Each row of the table is one of 11 crystals that contain aluminium, with its elastic constant C12, density and Poisson's ratio as obtained from PET-OMat-S calculations in UPET.

| crystal | structure | C12 (GPa) | density (g/cm³) | Poisson's ratio |
|---|---|---|---|---|
| V3AlC2 | P6_3/mmc | 73.95 | 5.091 | 0.1919 |
| GaAlN2 | R-3m | 103.94 | 5.706 | 0.2075 |
| Y3Sc2Al2N7 | R3m | 124.88 | 5.033 | 0.2610 |
| Mg3Al | Cu3Au type | 24.67 | 1.973 | 0.2618 |
| ScAl3Ga2N6 | P3m1 | 111.81 | 4.150 | 0.2715 |
| ScAl | CsCl type | 70.32 | 3.092 | 0.2813 |
| VAl4HgSe8 | F-43m | 55.82 | 5.117 | 0.3290 |
| AlCo2Ru | Heusler | 177.17 | 8.194 | 0.3608 |
| Al3CoNiIr | P3m1 | 131.35 | 8.567 | 0.3651 |
| Al3RhN | Pm-3m | 158.70 | 5.324 | 0.3801 |
| TiAl2 | fluorite | 68.37 | 2.832 | 0.4048 |

The two ends of the density column are Al3CoNiIr, whose value of 8.567 g/cm³ is the highest, and Mg3Al, whose value of 1.973 g/cm³ is the lowest. Across most of the table, the crystals with a higher density are also the ones with a higher elastic constant C12. This does not hold for VAl4HgSe8 and ScAl3Ga2N6. Although VAl4HgSe8 has the higher density of the two (5.117 g/cm³ against 4.150 g/cm³), its elastic constant C12 is lower, at 55.82 GPa against 111.81 GPa. The crystals Y3Sc2Al2N7 and VAl4HgSe8 have nearly the same density, 5.033 g/cm³ and 5.117 g/cm³, but clearly different values of the elastic constant C12, 124.88 GPa and 55.82 GPa.